The table below lists the density of states near the Fermi level and defect formation energy of 8 molybdenum vacancies, which I calculated with LDA in Quantum ESPRESSO.

| crystal | crystal structure | defect | DOS within 0.4 eV of the Fermi level (states/eV per atom) | defect formation energy (eV) |
|---|---|---|---|---|
| MoN | P6_3/mmc | Mo vacancy (site 1 of 2), cell of 31 atoms | 0.4 | 0.0 |
| W2MoN3 | P-6m2 | Mo vacancy, cell of 23 atoms | 0.4 | -0.6 |
| Mo3Ge | Pm-3n | Mo vacancy, cell of 31 atoms | 0.5 | 2.0 |
| TiMo | Cmmm | Mo vacancy, cell of 31 atoms | 1.1 | 3.0 |
| VMoN2 | P6_3/mmc | Mo vacancy, cell of 31 atoms | 0.5 | 2.9 |
| MoSiGe | I4mm | Mo vacancy, cell of 26 atoms | 0.2 | 3.2 |
| TiMoN2 | P-3m1 | Mo vacancy, cell of 35 atoms | 0.4 | 2.9 |
| WMoN2 | Pmm2 | Mo vacancy, cell of 31 atoms | 0.4 | -0.9 |

- Of all entries, the Mo vacancy in MoSiGe comes out with the highest defect formation energy (3.2 eV). The lowest defect formation energy is that of the Mo vacancy in WMoN2, at -0.9 eV.
- The density of states near the Fermi level and the defect formation energy do not appear to be related in any clear way here.
- Averaged over the 5 crystals that contain nitrogen, the defect formation energy is 0.9 eV. For the rest it is 2.7 eV.

For these energies the defects are neutral, and atoms are added or removed by exchange with the pure elements.